Crystals of space group P6_3mc that contain nitrogen, volume per atom, band gap and density

For 12 crystals of space group P6_3mc that contain nitrogen, we calculated the volume per atom, band gap and density with PBEsol, using Quantum ESPRESSO 7.5. The results are collected in the following table. No calculation is involved in the mean atomic mass. It is fixed by the formula.

<table>
<tr><th>crystal</th><th>volume per atom (Å³)</th><th>band gap (eV)</th><th>mean atomic mass (u)</th><th>density (g/cm³)</th></tr>
<tr><td>Sc5C3N</td><td>15.165</td><td>0.0</td><td>30.54</td><td>3.3</td></tr>
<tr><td>Al3BN4</td><td>9.234</td><td>3.4</td><td>18.47</td><td>3.3</td></tr>
<tr><td>AlB2N3</td><td>7.394</td><td>3.6</td><td>15.10</td><td>3.4</td></tr>
<tr><td>In4PN3</td><td>17.517</td><td>0.0</td><td>66.53</td><td>6.3</td></tr>
<tr><td>LiRuN</td><td>12.365</td><td>0.3</td><td>40.67</td><td>5.5</td></tr>
<tr><td>Ga2InN3</td><td>12.676</td><td>0.6</td><td>49.38</td><td>6.5</td></tr>
<tr><td>WN</td><td>9.982</td><td>0.0</td><td>98.92</td><td>16.5</td></tr>
<tr><td>MoN</td><td>9.808</td><td>0.0</td><td>54.98</td><td>9.3</td></tr>
<tr><td>CrN</td><td>7.876</td><td>0.0</td><td>33.00</td><td>7.0</td></tr>
<tr><td>Al2BN3</td><td>9.001</td><td>4.2</td><td>17.80</td><td>3.3</td></tr>
<tr><td>In2BN3</td><td>12.165</td><td>0.4</td><td>47.08</td><td>6.4</td></tr>
<tr><td>GaInN2</td><td>12.539</td><td>0.2</td><td>53.14</td><td>7.0</td></tr>
</table>

On the whole, a higher mean atomic mass tends to come with a smaller band gap. An exception: Ga2InN3 has a mean atomic mass of 49.38 u and Sc5C3N one of 30.54 u, so the mean atomic mass of Ga2InN3 is higher. Even so, the band gap of Ga2InN3 (0.6 eV) is larger than that of Sc5C3N (0.0 eV). If you take only the 3 crystals that contain aluminium, the mean band gap is 3.7 eV, compared with 0.2 eV for the rest.